Crystals that contain niobium: volume per atom, density and formation energy

Here 9 crystals that contain niobium appear with their volume per atom, density and formation energy, each computed with PBE+D3(BJ) using GPAW.

```
crystal     structure  volume per atom (Å³)  density (g/cm³)  formation energy (eV/atom)
Nb3TeSe5           Cm                  21.4              6.9                     -0.7927
NbBi2SbBr2      P-6m2                  25.9              8.5                     -0.1219
Nb3MoS8            Cm                  18.1              4.8                     -1.1468
NbMo3Se4S4       P3m1                  18.8              6.1                     -0.8767
Nb3WTeSe7        P3m1                  21.3              7.4                     -0.7100
NbTeSe             Cm                  22.7              7.3                     -0.6585
NbWMoS6            Cm                  17.5              6.0                     -1.0583
NbWSeS3          Pmm2                  18.6              6.7                     -0.9814
NbSe2           P-6m2                  20.6              6.7                     -0.8643
```

- Nb3MoS8 shows the lowest formation energy, -1.1468 eV/atom, and NbBi2SbBr2 the highest, -0.1219 eV/atom.
- The table shows a tendency for the formation energy to increase with the volume per atom.
- Compare Nb3TeSe5 with Nb3WTeSe7: Nb3TeSe5 has the larger volume per atom (21.4 Å³ versus 21.3 Å³) but the lower formation energy (-0.7927 eV/atom versus -0.7100 eV/atom).
- Of the crystals, 4 contain sulfur. Their mean formation energy is -1.0158 eV/atom, compared with -0.6295 eV/atom for the rest.